# Calculated maximum gap near the Fermi level and maximum atomic spin moment of point defects in crystals that contain nitrogen

The table below lists maximum gap near the Fermi level and maximum atomic spin moment for 12 point defects in crystals that contain nitrogen. All values were calculated with LDA in GPAW. Structural relaxation was done separately, with PBEsol.

```
crystal    crystal structure                                                                 defect  max. gap near the Fermi level (eV)  max. spin moment of an atom (μB)
Si3N4                  I-43d                                             Al-doped, cell of 28 atoms                                 3.8                             0.034
Si3Ge3N8                  R3                                             Ga-doped, cell of 28 atoms                                 2.6                             0.048
ScN              zinc blende                                                               12.5% Mg                                 2.6                             0.054
MgSiN2                 I-42d                                                                 25% Al                                 3.3                             0.077
AlBN2                   P3m1                              N vacancy (1-fold site), cell of 35 atoms                                 2.8                             0.103
SiGeN2O                   Cm                    N vacancy (next to 2 Ge and 1 Si), cell of 29 atoms                                 1.3                             0.119
ScAlGa2N4                 Pm                                             Pb-doped, cell of 32 atoms                                 1.6                             0.122
AlN                 wurtzite                                             Sn-doped, cell of 36 atoms                                 3.0                             0.144
GaN              zinc blende                                           Ga vacancy, cell of 31 atoms                                 1.5                             0.225
GaAl3N4                 C222  Ga vacancy, −2.4% biaxial strain in the (110) plane, cell of 31 atoms                                 2.1                             0.239
LiH2N                    I-4                              H vacancy (site 1 of 2), cell of 31 atoms                                 2.4                             0.280
Hf3N4                  I-43d                                                               16.7% Mn                                 0.3                             2.458
```

The maximum atomic spin moment is largest for Hf3N4 with 16.7% Mn (2.458 μB) and smallest for Al-doped Si3N4 (0.034 μB). As a general tendency, the maximum atomic spin moment is smaller in crystals whose maximum gap near the Fermi level is larger. The H vacancy in LiH2N and the N vacancy in SiGeN2O go against this trend: the H vacancy in LiH2N has the larger maximum gap near the Fermi level of the two (2.4 eV against 1.3 eV), yet its maximum atomic spin moment is larger (0.280 μB against 0.119 μB).